We calculated the volume per atom and density of 10 crystals that contain iodine using PET-MAD-S 1.6 as implemented in UPET, and the results are collected in the following table. The mean atomic mass requires no calculation, as it is fixed by the chemical formula. It should be kept in mind that calculations of this kind leave open whether every one of these crystals can be made, as some exist only on paper.

| crystal | volume per atom (Å³) | mean atomic mass (u) | density (g/cm³) |
|---|---|---|---|
| Hg2AsI (R3m) | 34.29 | 150.8 | 7.3 |
| Cs4Au4I7Br5 (Cmm2) | 38.81 | 130.4 | 5.6 |
| RbAgI2 (P-3m1) | 37.18 | 111.8 | 5.0 |
| K2AgWI6 (Fm-3m) | 37.90 | 113.1 | 5.0 |
| Cs2Pb2I3Cl3 (Pmm2) | 43.86 | 116.7 | 4.4 |
| Sn2INF4 (Pmmm) | 22.77 | 56.8 | 4.1 |
| CaI2 (Pnnm) | 41.45 | 98.0 | 3.9 |
| CsSnICl2 (P4/mmm) | 38.85 | 89.9 | 3.8 |
| KGeI3 (R3m) | 43.99 | 98.5 | 3.7 |
| Ca2AsI (P3m1) | 34.41 | 70.5 | 3.4 |

Among the crystals in the table, Hg2AsI has the highest density (7.3 g/cm³), whereas Ca2AsI has the lowest (3.4 g/cm³). The mean atomic mass and the density tend to increase together, so that crystals whose mean atomic mass is higher mostly show a higher density. For KGeI3 and Sn2INF4 the tendency does not hold. With 98.5 u, the mean atomic mass of KGeI3 is higher than the 56.8 u of Sn2INF4, yet its density, 3.7 g/cm³, is lower than 4.1 g/cm³. The volume per atom accounts for the order of the densities. With 43.99 Å³ against 22.77 Å³, the atoms of KGeI3 occupy more space than those of Sn2INF4, which makes KGeI3 the less dense crystal despite its heavier atoms.